Crystals of four elements: volume per atom and elastic constant C13

The volume per atom and elastic constant C13 below are computed values. We got them with MACE-MPA-0 in MACE, for 12 crystals of four elements.

| crystal | volume per atom (Å³) | C13 (GPa) |
|---|---|---|
| In4Ni3Cu3Ag2 (P3m1) | 15.910 | 66.5 |
| Ti2CoNiO6 (R3) | 10.555 | 112.9 |
| Li4CS6O (P31m) | 16.748 | 13.7 |
| Mn2In8NiCu (P422) | 20.352 | 41.4 |
| TiTa2Co8W (P3m1) | 12.504 | 154.4 |
| Ba2TaOsO6 (P4/mmm) | 13.917 | 123.3 |
| HgPb2B2O6 (R-3m) | 14.051 | 51.6 |
| HfNbV2N4 (P4/mmm) | 10.272 | 131.9 |
| MgAl2PbO6 (P4/mmm) | 10.748 | 102.2 |
| In3B2As3P2 (R3m) | 21.978 | 44.6 |
| NaLaTi2O6 (P4/mmm) | 11.960 | 130.3 |
| Ti3NbCN3 (R3m) | 10.005 | 182.0 |

Put the elastic constant C13 next to the volume per atom. Mostly, when one goes up, the other goes down. The trend isn't perfect. Compare TiTa2Co8W with Ti2CoNiO6. Elastic constant C13: 154.4 GPa and 112.9 GPa. Volume per atom: 12.504 Å³ and 10.555 Å³. So TiTa2Co8W has the higher elastic constant C13, but its volume per atom is larger. Put Ba2TaOsO6 and MgAl2PbO6 side by side as well. Elastic constant C13: 123.3 GPa for Ba2TaOsO6, 102.2 GPa for MgAl2PbO6. So Ba2TaOsO6 is the one with the higher elastic constant C13. Volume per atom: 13.917 Å³ for Ba2TaOsO6, 10.748 Å³ for MgAl2PbO6. Here the volume per atom of Ba2TaOsO6 is the larger one. Split the table. The 4 crystals that contain titanium have a mean elastic constant C13 of 144.9 GPa. The others have 71.9 GPa. Calculations like these do not show if all these crystals can be made. Some of them exist only on paper.